## Crystals that contain oxygen: volume per atom and formation energy

Listed here are 14 crystals that contain oxygen with their volume per atom and formation energy, as calculated with PBE in Quantum ESPRESSO.

| crystal | volume per atom (Å³) | formation energy (eV/atom) |
|---|---|---|
| BaTiO3 (Amm2) | 13.49 | -3.101 |
| YAlO3 (R32) | 11.66 | -3.081 |
| Hf2TiGeO8 (Pmmm) | 11.54 | -2.864 |
| HfTa3O8 (Immm) | 12.21 | -2.755 |
| La2GaInO6 (R-3) | 13.30 | -2.542 |
| Li2MgTa2O7 (I4/mmm) | 11.86 | -2.536 |
| CsW3O9 (P6/mmm) | 14.39 | -2.206 |
| Si2GeSnO8 (P1) | 16.31 | -2.079 |
| Mg2CrO4 (I4/mmm) | 10.55 | -2.015 |
| Li2NbAsO6 (R-3) | 9.92 | -1.971 |
| MoO3 (ReO3 type) | 13.89 | -1.857 |
| TaMoSb2O8 (I-4) | 13.16 | -1.776 |
| CrCdO2 (Cmmm) | 12.81 | -1.087 |
| ZnCdO2 (P-6m2) | 14.09 | -1.060 |

In this table the formation energy and the volume per atom show no clear relation.